In this exercise we work with 6 films with (100) faces, whose work function and density of states near the Fermi level were computed at the AM05 level in Quantum ESPRESSO 7.5. All geometries come from an earlier relaxation with PBEsol.

\begin{tabular}{lrrrr}
\hline
crystal & crystal structure & film & work function (eV) & DOS within 0.2 eV of the Fermi level (states/eV per atom) \\
\hline
TaCrO4(100) & Cmmm & 9.7 Å & 4.7 & 0.41 \\
SnSb(100) & I-4m2 & 14.9 Å & 4.1 & 0.50 \\
VRuO4(100) & Cmmm & 13.0 Å & 5.2 & 0.56 \\
HfTiSi2(100) & Pmn2\_1 & 7.4 Å & 3.7 & 0.59 \\
PdPtSi2(100) & Pmn2\_1 & 5.3 Å & 4.7 & 0.41 \\
MoSi2(100) & I4/mmm & 8.0 Å & 4.8 & 0.57 \\
\hline
\end{tabular}

For this set, knowing density of states near the Fermi level tells us little about work function.